**Computed volume per atom and density across crystals of space group P-62m**

Runs with PBEsol in VASP give the volume per atom and density of 9 crystals of space group P-62m shown below.

```
crystal,volume per atom (Å³),density (g/cm³)
Hf3Sn3O2,19.356,9.90
AlAg5,16.324,9.60
RuN,10.462,9.13
Fe6Ge2B,10.999,8.24
NbMnSi,13.393,7.27
Ti3Co3Si2Ge,12.834,6.46
Ti3Ni3Si2B,11.978,5.96
Mg5Pb,23.406,3.89
Mg2Be9Ga,11.111,2.48
```

The volume per atom and the density show no clear relation here. The density follows from two numbers: mean atomic mass in u and volume per atom in Å³. Their ratio, times 1.6605, gives the density in g/cm³. The highest density belongs to Hf3Sn3O2 (9.90 g/cm³), the lowest to Mg2Be9Ga (2.48 g/cm³). The density of Fe6Ge2B, 8.24 g/cm³, differs clearly from that of Mg2Be9Ga, 2.48 g/cm³, although their volumes per atom are close (10.999 Å³ and 11.111 Å³).